Using LDA in PySCF 2.15.1, we calculated the effective hole mass and band gap of 10 crystals that contain molybdenum, and the results are listed below. Before these calculations, the crystal structures were relaxed with rev-vdW-DF2. For mean atomic mass, the formula is all that is needed, so this column is not a calculated property.

| crystal | hole mass (mₑ) | mean atomic mass (u) | band gap (eV) |
|---|---|---|---|
| WMo3S8 (Pmm2) | 0.7 | 61 | 0.83 |
| Mo2SeS3 (Cm) | 0.8 | 61 | 0.80 |
| WMoS4 (P-6m2) | 0.7 | 68 | 0.87 |
| W3MoS8 (Pmm2) | 0.6 | 75 | 0.76 |
| Mo4Te3Se4S (Pm) | 1.2 | 93 | 0.62 |
| WMoSe4 (P-6m2) | 0.9 | 99 | 0.84 |
| WMo3Te3Se5 (P3m1) | 1.2 | 104 | 0.40 |
| Mo4Te5Se3 (Pm) | 1.2 | 105 | 0.61 |
| Mo4Te7S (Cm) | 2.0 | 109 | 0.51 |
| Mo4Te7Se (P3m1) | 1.3 | 113 | 0.45 |

For effective hole mass, the extremes are Mo4Te7S (2.0 mₑ), with the largest value, and W3MoS8 (0.6 mₑ), with the smallest value. A higher mean atomic mass mostly comes with a larger effective hole mass in this table, though not in every case. Counterexample: W3MoS8, mean atomic mass 75 u, effective hole mass 0.6 mₑ, against Mo2SeS3, mean atomic mass 61 u, effective hole mass 0.8 mₑ. The mean atomic mass is higher for W3MoS8, the effective hole mass smaller. The 5 crystals that contain tellurium have a mean effective hole mass of 1.4 mₑ. The rest average 0.7 mₑ.